**Band gaps for a set of crystals of four elements**

So far, 12 crystals of four elements have been calculated with B3LYP in PySCF, and their band gaps are listed in the table. These results rest on structures relaxed earlier with PBEsol. The column of mean atomic masses follows from each formula and needs no calculation.

```
crystal             band gap (eV)  mean atomic mass (u)
KAg2PS4 (I-42m)               2.6                 51.76
ScAl2GaN4 (P4mm)              2.4                 28.08
K3BaSe2Br (P4/mmm)            2.1                 70.35
K3BaSe2I (P4/mmm)             2.0                 77.07
Al3SbAsP (P3m1)               1.8                 51.43
BaAlGeH (P3m1)                1.7                 59.49
Pb4Te2SeS (R3m)               1.5                149.38
AlGaIn2As4 (P-42m)            1.4                 78.25
CdHgSeS (P3m1)                1.0                106.01
ZnCu2GeSe4 (I-42m)            0.9                 72.62
Ga3SbAsP (P3m1)               0.6                 72.80
CdHgTeSe (P3m1)               0.0                129.89
```

Among these crystals, KAg2PS4 has the largest band gap (2.6 eV) and CdHgTeSe the smallest (0.0 eV). As a rule, a larger band gap goes along with a lower mean atomic mass in this table. Against this trend, Pb4Te2SeS has a larger band gap than Ga3SbAsP (1.5 eV and 0.6 eV), but its mean atomic mass of 149.38 u is higher than the 72.80 u of Ga3SbAsP. Taking the 3 crystals that contain potassium separately, their mean band gap is 2.2 eV, and that of the others 1.3 eV.